# Films with (110) faces and their electron affinity and band gap

What we had here were 10 films with (110) faces, and for each of them we calculated the electron affinity and band gap with PBE0@PBE, using GPAW. All the crystal structures had been relaxed beforehand with PBE, and those were the structures the calculations used.

```
crystal         crystal structure                     film  electron affinity (eV)  band gap (eV)
SrCa2F6(110)                    –   10 Å, F at the surface                    0.83            9.2
Y2Si2O7(110)                 C2/m                    5.4 Å                    1.70            6.1
K3Na2Cl5(110)                   –  11 Å, Na at the surface                    1.80            6.0
MgO(110)                rock salt                    6.0 Å                    2.20            4.3
Na2HgO2(110)               I4/mmm                    9.8 Å                    2.33            4.2
AlN(110)              zinc blende                    7.8 Å                    2.55            4.2
SiO2(110)                     I-4                    6.3 Å                    3.85            6.1
Al5Sb2As3(110)                  –  10 Å, Sb at the surface                    3.99            1.5
CdS(110)              zinc blende                   14.6 Å                    4.06            3.0
Ga5Sb3P2(110)                   –   11 Å, P at the surface                    4.10            1.3
```

- The largest band gap in the table belonged to SrCa2F6(110) (9.2 eV), and the smallest band gap belonged to Ga5Sb3P2(110) (1.3 eV).
- As a tendency rather than a strict rule, the crystals with the larger electron affinities had the smaller band gaps.
- One exception was SiO2(110) against MgO(110). SiO2(110) had the larger electron affinity (3.85 eV against 2.20 eV), yet its band gap was larger, 6.1 eV against 4.3 eV.